Substitution energy and maximum gap near the Fermi level of phosphorus-doped crystals from calculation

For 10 phosphorus-doped crystals I calculated the substitution energy and maximum gap near the Fermi level with PBE, running the calculations in VASP 6.6.1. The results are in the table that follows.

```
crystal    crystal structure                                                              defect  substitution energy (eV)  max. gap near the Fermi level (eV)
BaTiO3                  Amm2                                           P-doped, cell of 30 atoms                      6.62                               0.782
CaS                     R-3m  P-doped, +1.2% biaxial strain in the (111) plane, cell of 32 atoms                      3.35                               1.646
Ta3Al3N8                R-3m                                           P-doped, cell of 28 atoms                      3.14                               0.290
ZnCd3SeS3               Pmm2                                           P-doped, cell of 32 atoms                      2.20                               0.897
Li3SbTe4               P-43m                                           P-doped, cell of 32 atoms                      1.89                               0.508
Bi2Te3                     –                                    P-doped, sheet, cell of 35 atoms                      1.69                               0.887
Si2PbC3                 Imm2                                           P-doped, cell of 30 atoms                      1.42                               0.437
CdHgTeS                   P2                                           P-doped, cell of 24 atoms                      1.23                               0.575
Si5Ge3C2                  C2                                           P-doped, cell of 30 atoms                      0.56                               0.511
AlAs             zinc blende                                           P-doped, cell of 32 atoms                     −0.24                               1.465
```

The maximum gap near the Fermi level and the substitution energy do not appear to be related in any clear way here. I treat the defects as neutral and give their energies for exchange of atoms with the pure elements.